Calculated mean nearest-neighbour distance and bulk modulus for crystals that contain titanium

For 10 crystals that contain titanium I calculated the mean nearest-neighbour distance and bulk modulus with MACE-MPA-0+D3(BJ), using MACE 0.3.16. The results are in the table.

```
crystal               mean nearest-neighbour distance (Å)  bulk modulus (GPa)
Ba2SrZrTi2O9 (P-3m1)                               2.1574               167.5
Sr2ZrTiO6 (P4/m)                                   2.1211               163.5
SrCaTi2O6 (Fm-3m)                                  2.1067               184.4
BaSrZrTiO6 (Pmm2)                                  2.1186               136.0
TiSiC2 (P6_3mc)                                    1.9144               178.7
TiSn3Se8 (P-3m1)                                   2.6770                24.1
ScTiTaO6 (P4_2nm)                                  1.9831               206.9
Ba2CaTi3O9 (Cmmm)                                  2.1292               182.9
ZrTi2S6 (P-3m1)                                    2.4698                43.2
Ba3HfTi2O9 (P-3m1)                                 2.1731               171.0
```

I get the highest bulk modulus for ScTiTaO6, at 206.9 GPa, and the lowest bulk modulus for TiSn3Se8, at 24.1 GPa. On the whole, the bulk modulus is lower where the mean nearest-neighbour distance is larger. An exception is Ba3HfTi2O9: its mean nearest-neighbour distance is larger than that of BaSrZrTiO6 (2.1731 Å against 2.1186 Å), yet its bulk modulus is higher (171.0 GPa against 136.0 GPa). Mean bulk modulus: 173.2 GPa for the 7 crystals that contain oxygen, 82.0 GPa for the others.